Here we turn to 10 crystals of space group Cmmm that contain silicon. Their formation energies, as listed in the table, come from calculations with PBEsol performed in GPAW. The column for mean atomic mass stands apart from the others, being derived from the formula rather than calculated.

\begin{tabular}{lrr}
\hline
crystal & mean atomic mass (u) & formation energy (eV/atom) \\
\hline
MoSiO4 & 31.34 & -2.28 \\
RuSiO4 & 32.19 & -1.82 \\
TiSiS4 & 34.03 & -0.85 \\
TiCoNi2Si8 & 37.41 & -0.34 \\
TiSi & 37.98 & -0.61 \\
Co2NiSi6 & 38.34 & -0.56 \\
ZrHfTi6Si8 & 48.85 & -0.59 \\
Ba3SrSi8 & 60.36 & -0.39 \\
TaW3Si8 & 79.76 & -0.45 \\
ZrHf7Si8 & 97.83 & -0.55 \\
\hline
\end{tabular}

The formation energy ranges from −2.28 eV/atom for MoSiO4 to −0.34 eV/atom for TiCoNi2Si8. A higher formation energy generally goes along with a higher mean atomic mass in this table. The tendency is not without exceptions. Thus TiCoNi2Si8 has a higher formation energy than ZrHfTi6Si8 (−0.34 eV/atom against −0.59 eV/atom), yet its mean atomic mass is lower: 37.41 u compared with 48.85 u. Consider Co2NiSi6 and ZrHf7Si8. Their formation energy is practically the same, −0.56 eV/atom against −0.55 eV/atom, but their mean atomic mass is not, at 38.34 u against 97.83 u.